For this part of the work we calculated the volume per atom, entropy at 298 K and density of 11 crystals of the CsCl type, using LDA as implemented in Quantum ESPRESSO, and the results are collected in the table below.

| crystal | volume per atom (Å³) | entropy at 298 K (J/(K·mol of atoms)) | density (g/cm³) |
|---|---|---|---|
| LaTl | 29.09 | 55.16 | 9.8 |
| YHg | 23.81 | 50.38 | 10.1 |
| CaTl | 26.42 | 47.10 | 7.7 |
| YMg | 25.43 | 36.32 | 3.7 |
| NbMo | 15.97 | 28.68 | 9.8 |
| VW | 13.83 | 28.26 | 14.1 |
| AlNi | 11.37 | 25.27 | 6.3 |
| AlRh | 12.84 | 24.70 | 8.4 |
| MnSi | 10.34 | 22.29 | 6.7 |
| AlCo | 10.91 | 20.55 | 6.5 |
| FeSi | 9.94 | 19.10 | 7.0 |

In most cases, the crystals whose volume per atom is larger are also those whose entropy at 298 K is higher. Against this trend, CaTl combines a larger volume per atom than YHg (26.42 Å³ versus 23.81 Å³) with an entropy at 298 K that is lower (47.10 J/(K·mol of atoms) versus 50.38 J/(K·mol of atoms)). The highest entropy at 298 K in the table belongs to LaTl (55.16 J/(K·mol of atoms)), and the lowest to FeSi (19.10 J/(K·mol of atoms)).